# Crystals that contain silicon and their calculated density and volume per atom

The table below lists the density and volume per atom of 17 crystals that contain silicon, all of which were calculated with BLYP in VASP.

| crystal | density (g/cm³) | volume per atom (Å³) |
|---|---|---|
| HfIn4SiO6 (P1) | 4.8 | 21.9 |
| SiO2 (Imma) | 1.7 | 19.2 |
| MgSi (P4/mmm) | 2.3 | 18.5 |
| SiO2 (I4/mmm) | 1.8 | 18.0 |
| HfIn4SiO6 (C2) | 6.4 | 16.4 |
| SiO2 (P4_12_12) | 2.1 | 16.0 |
| TaSi2 (P6_422) | 8.5 | 15.4 |
| TiSi2 (Immm) | 3.8 | 15.1 |
| WSi2 (I4/mmm) | 9.2 | 14.4 |
| NiSi2 (fluorite) | 4.5 | 14.3 |
| MoSi2 (P6_222) | 5.9 | 14.2 |
| SiO2 (P6_422) | 2.3 | 14.2 |
| NiSi (P2_13) | 5.9 | 12.2 |
| Ni3Si (Cu3Au type) | 7.5 | 11.3 |
| SiC (wurtzite) | 3.1 | 10.8 |
| SiC (zinc blende) | 3.1 | 10.8 |
| SiC (P6_3mc) | 3.1 | 10.8 |

In the present set, the volume per atom varies without any clear dependence on the density. Throughout, density is taken as the mean atomic mass over the volume per atom. When mass is given in u and volume in Å³, a factor of 1.6605 converts this ratio to g/cm³. The density spans a range from 1.7 g/cm³ for SiO2 (Imma) up to 9.2 g/cm³ for WSi2.